**A table of mean nearest-neighbour distance and density of states near the Fermi level for films with (100) faces**

The table lists the mean nearest-neighbour distance and density of states near the Fermi level of 16 films with (100) faces. All values were calculated with vdW-DF-C09 in SIESTA 5.4.2.

| crystal | crystal structure | film | mean nearest-neighbour distance (Å) | DOS within 0.2 eV of the Fermi level (states/eV per atom) |
|---|---|---|---|---|
| Ga5Sb3P2(100) | – | 14 Å, P at the surface | 2.65 | 0.40 |
| Ga5Sb3As2(100) | – | 14 Å, As at the surface | 2.71 | 0.41 |
| Ga5Bi2Sb3(100) | – | 14 Å, Bi at the surface | 2.85 | 0.42 |
| GaSb(100) | – | 14 Å, Sb at the surface | 2.83 | 0.45 |
| VO2(100) | – | 11 Å, O at the surface | 1.85 | 0.47 |
| V5Se2O8(100) | – | 11 Å, Se at the surface | 1.92 | 0.47 |
| V5S2O8(100) | – | 11 Å, S at the surface | 1.90 | 0.49 |
| Ni2Cu5(100) | C2/m | 12.4 Å | 2.46 | 0.63 |
| ZrMoTe8(100) | P422 | 12.9 Å | 2.88 | 0.65 |
| BaNi2P2(100) | I4/mmm | 7.9 Å | 2.41 | 0.85 |
| La3Al2Ga3Sn(100) | – | 13 Å, Sn at the surface | 2.86 | 0.91 |
| La3ZnAl2Ga3(100) | – | 13 Å, Zn at the surface | 2.83 | 0.91 |
| La3Al2Ga3In(100) | – | 13 Å, In at the surface | 2.86 | 0.94 |
| LaAlGa(100) | – | 13 Å, Al at the surface | 2.84 | 0.94 |
| RuO2(100) | rutile | 4.5 Å | 1.90 | 0.94 |
| Ni2Pt(100) | Immm | 6.7 Å | 2.47 | 1.67 |

The density of states near the Fermi level is highest for Ni2Pt(100), at 1.67 states/eV per atom, and lowest for Ga5Sb3P2(100), at 0.40 states/eV per atom. We find no clear link between mean nearest-neighbour distance and density of states near the Fermi level in these crystals. The mean nearest-neighbour distance of Ni2Cu5(100) (2.46 Å) is close to that of Ni2Pt(100) (2.47 Å). The density of states near the Fermi level, however, is 0.63 states/eV per atom for Ni2Cu5(100) and 1.67 states/eV per atom for Ni2Pt(100).